### Crystals of three elements: density of states near the Fermi level, Fermi velocity, mean nearest-neighbour distance and formation energy

Calculated values of density of states near the Fermi level, Fermi velocity, mean nearest-neighbour distance and formation energy are given for 15 crystals of three elements. All calculations were carried out in Quantum ESPRESSO at the PW91 level.

| crystal | structure | DOS within 0.2 eV of the Fermi level (states/eV per atom) | mean Fermi velocity (×10⁵ m/s) | mean nearest-neighbour distance (Å) | formation energy (eV/atom) |
|---|---|---|---|---|---|
| CdAg2Ge | Heusler | 0.341 | 9.64 | 2.921 | 0.130 |
| ZnAg2Ge | Heusler | 0.322 | 10.05 | 2.837 | 0.146 |
| MgAuSn | half-Heusler | 0.353 | 9.65 | 2.819 | -0.466 |
| LiAg2Ge | Heusler | 0.253 | 9.87 | 2.787 | -0.169 |
| LiMgSn | half-Heusler | 0.450 | 8.18 | 2.785 | -0.123 |
| TaNbMo | P3m1 | 0.951 | 4.82 | 2.782 | -0.083 |
| Li2InRh | F-43m | 0.369 | 7.34 | 2.737 | -0.384 |
| MgCuSn | half-Heusler | 0.352 | 9.72 | 2.703 | -0.197 |
| TiNbSi2 | Pmmm | 0.583 | 4.80 | 2.601 | -0.418 |
| Li2AlRh | F-43m | 0.337 | 7.73 | 2.600 | -0.505 |
| Li2GaRh | F-43m | 0.339 | 7.63 | 2.598 | -0.490 |
| ZrTaC2 | P4/mmm | 0.289 | 7.36 | 2.283 | -0.816 |
| ZrTaC2 | P-6m2 | 0.538 | 4.17 | 2.270 | -0.690 |
| HfNbN | P3m1 | 0.237 | 3.52 | 2.222 | -1.106 |
| ZrVC2 | P4/mmm | 0.496 | 3.88 | 2.209 | -0.519 |

Among the listed crystals, the formation energy of ZnAg2Ge is highest and that of HfNbN is lowest, with 0.146 eV/atom and -1.106 eV/atom respectively. For most crystals in the table, a higher formation energy is accompanied by a larger mean nearest-neighbour distance. One deviation is found for TaNbMo and MgAuSn. The formation energy is -0.083 eV/atom for TaNbMo and -0.466 eV/atom for MgAuSn, while the mean nearest-neighbour distance is 2.782 Å and 2.819 Å, so the mean nearest-neighbour distance of TaNbMo is smaller despite its higher formation energy.